Calculated minimum direct gaps across crystals that contain silicon

We computed minimum direct gaps with r2SCAN in VASP for 17 crystals that contain silicon, and the table gives the results. The geometries come from an earlier relaxation with PBEsol. Unlike the other columns, the mean atomic mass needs no calculation, since the formula fixes it.

```
crystal,structure,minimum direct gap (eV),mean atomic mass (u)
SiC2O6,C222,7.4,16
SiO2,rutile,6.3,20
TiSi3O8,C2,5.1,22
TiSiO4,I4_1md,2.1,23
Si3GeC4,Cm,3.2,26
Si3SnO8,Cmmm,4.2,28
Si4SnC5,R3m,3.0,29
HfSi5N8,I-4,4.0,31
Si2GeSnO8,P1,3.8,31
SnSiO4,P6_3mc,3.7,35
Ag2SiSnCO7,P2_1/m,2.2,41
SiGe2,P-3m1,1.0,58
Si4Ge5Sn,Cm,0.8,59
Si3Ge4Sn,Amm2,0.3,62
Hf2SiN4,Imma,1.8,63
SiGe4Sn,Imm2,0.2,73
SiPbP2,P3m1,1.3,74
```

At one end of the minimum direct gap range we find SiC2O6 with 7.4 eV, and at the other end SiGe4Sn with 0.2 eV. There is a clear tendency in the table for a larger minimum direct gap to come with a lower mean atomic mass.

Look at HfSi5N8 and TiSiO4 to see that the rule is not strict: HfSi5N8 has a larger minimum direct gap (4.0 eV against 2.1 eV), but a higher mean atomic mass (31 u against 23 u). If we split the table, the 8 crystals that contain oxygen average 4.3 eV in minimum direct gap, the remaining ones 1.7 eV.